Table of maximum zone-centre phonon frequency without LO shift, formation energy, density and minimum optical phonon frequency for crystals that contain lead

Below are the maximum zone-centre phonon frequency without LO shift, formation energy, density and minimum optical phonon frequency of 14 crystals that contain lead. These were computed, not measured. We used MACE-MPA-0 as run in MACE 0.3.16.

```
crystal             max. phonon at Γ, no LO shift (cm⁻¹)  formation energy (eV/atom)  density (g/cm³)  min. optical phonon at Γ (cm⁻¹)
Ba2NbPbO6 (Amm2)                                   677.8                       -2.47            6.601                            37.42
Sr2HfPbO6 (Fm-3m)                                  775.2                       -2.65            7.338                          -185.61
ScPb2SbO6 (Fm-3m)                                  747.5                       -2.01            8.159                          -138.40
NbPb2SbO6 (Amm2)                                   773.5                       -1.77            6.069                           -43.67
Si2Ge3Pb (Cm)                                      311.9                        0.17            5.404                            53.64
MgPbS2 (P3m1)                                      288.1                       -0.86            4.218                            38.64
HfSiGePbO8 (P2)                                    711.5                       -2.17            7.793                           107.19
Pb3PN (Pm-3m)                                       79.3                        0.59            9.068                          -234.72
ZrNbPb2O6 (P4mm)                                   711.9                       -2.34            7.860                            20.80
Ca2SnPbO6 (C2/m)                                   651.4                       -2.12            6.051                           -59.93
BaSrZrPbO6 (F-43m)                                 737.6                       -2.59            6.612                          -160.72
GeSnPb2 (P-4m2)                                    146.3                        0.23            7.074                            23.24
Ge5Sn4Pb (R3m)                                     226.9                        0.10            5.813                            20.61
HfTiPb3O7 (I4mm)                                   660.4                       -2.31            9.025                          -163.54
```

A higher maximum zone-centre phonon frequency without LO shift generally went with a lower formation energy. This was a tendency, not a strict rule. The tendency failed for NbPb2SbO6 and Ba2NbPbO6. NbPb2SbO6 had a higher maximum zone-centre phonon frequency without LO shift (773.5 cm⁻¹ against 677.8 cm⁻¹). But its formation energy of -1.77 eV/atom was higher than the -2.47 eV/atom of Ba2NbPbO6. In the table, a negative frequency stood for an imaginary one. An imaginary frequency meant that the structure was not stable in this form.